Computed volume per atom and Young's modulus of crystals of space group P3m1

Listed: 20 crystals of space group P3m1, with their volume per atom and Young's modulus from r2SCAN calculations in VASP.

```json
[
  {"crystal": "ScGa2N3", "volume per atom (Å³)": 12.5, "Young's modulus (GPa)": 175.74},
  {"crystal": "InSiCN", "volume per atom (Å³)": 12.6, "Young's modulus (GPa)": 262.73},
  {"crystal": "LaLuO3", "volume per atom (Å³)": 14.4, "Young's modulus (GPa)": 95.11},
  {"crystal": "InBAsN", "volume per atom (Å³)": 15.0, "Young's modulus (GPa)": 175.88},
  {"crystal": "AlB2As3", "volume per atom (Å³)": 16.6, "Young's modulus (GPa)": 193.20},
  {"crystal": "Si5C", "volume per atom (Å³)": 16.7, "Young's modulus (GPa)": 179.58},
  {"crystal": "InBSbN", "volume per atom (Å³)": 17.4, "Young's modulus (GPa)": 127.52},
  {"crystal": "Si2Ge", "volume per atom (Å³)": 20.9, "Young's modulus (GPa)": 158.99},
  {"crystal": "Ga5BAs6", "volume per atom (Å³)": 21.3, "Young's modulus (GPa)": 124.70},
  {"crystal": "GaInP2", "volume per atom (Å³)": 22.9, "Young's modulus (GPa)": 107.44},
  {"crystal": "Al3SbAsP", "volume per atom (Å³)": 24.1, "Young's modulus (GPa)": 104.35},
  {"crystal": "Al3SbAs2", "volume per atom (Å³)": 25.0, "Young's modulus (GPa)": 99.65},
  {"crystal": "AlInAs2", "volume per atom (Å³)": 25.5, "Young's modulus (GPa)": 89.29},
  {"crystal": "MgSnPbSe3", "volume per atom (Å³)": 25.8, "Young's modulus (GPa)": 75.02},
  {"crystal": "Hg4SeS3", "volume per atom (Å³)": 27.0, "Young's modulus (GPa)": 39.06},
  {"crystal": "Cd4TeS3", "volume per atom (Å³)": 27.7, "Young's modulus (GPa)": 43.79},
  {"crystal": "In6SbAs5", "volume per atom (Å³)": 29.6, "Young's modulus (GPa)": 68.29},
  {"crystal": "GaInSb2", "volume per atom (Å³)": 32.1, "Young's modulus (GPa)": 65.74},
  {"crystal": "CdHg2Te2S", "volume per atom (Å³)": 32.2, "Young's modulus (GPa)": 36.06},
  {"crystal": "AlGaBi2", "volume per atom (Å³)": 32.4, "Young's modulus (GPa)": 62.84}
]
```

In most cases, the crystal with the larger volume per atom has the lower Young's modulus. Counterexample: Si2Ge and LaLuO3. Volume per atom: 20.9 Å³ and 14.4 Å³. Young's modulus: 158.99 GPa and 95.11 GPa. So Si2Ge has the larger volume per atom and yet the higher Young's modulus. Another exception follows from the values. Volume per atom: AlB2As3 16.6 Å³, ScGa2N3 12.5 Å³. Young's modulus: AlB2As3 193.20 GPa, ScGa2N3 175.74 GPa. Thus AlB2As3 has the larger volume per atom of the two, while its Young's modulus is higher.